## Crystals that contain vanadium: calculated shear modulus and maximum zone-centre phonon frequency without LO shift

The table below lists 13 crystals that contain vanadium together with their shear modulus and maximum zone-centre phonon frequency without LO shift, all of which were calculated with PET-OMat-S in UPET 0.3.1.

| crystal | structure | shear modulus (GPa) | max. phonon at Γ, no LO shift (cm⁻¹) |
|---|---|---|---|
| VNiSiGe | Pmn2_1 | 43 | 334.76 |
| VCoSi | half-Heusler | 96 | 356.49 |
| VCoSi2 | P4/mmm | 37 | 397.26 |
| HfVSi2 | Pmn2_1 | 96 | 436.01 |
| Hf4VN5 | R-3m | 137 | 545.10 |
| NbVN | P3m1 | 88 | 555.26 |
| ScVAlC | P-6m2 | 70 | 580.84 |
| NbVC | P3m1 | 75 | 614.48 |
| TaNbVN3 | P-6 | 141 | 655.78 |
| TaNb3VN5 | Cm | 215 | 657.62 |
| Hf3VWC5 | R3m | 180 | 681.21 |
| Ba3Sr3V2N6 | P-6 | 17 | 743.75 |
| TaVO4 | P-42_1m | 87 | 817.20 |

For this set of crystals, the maximum zone-centre phonon frequency without LO shift and the shear modulus vary largely independently of one another.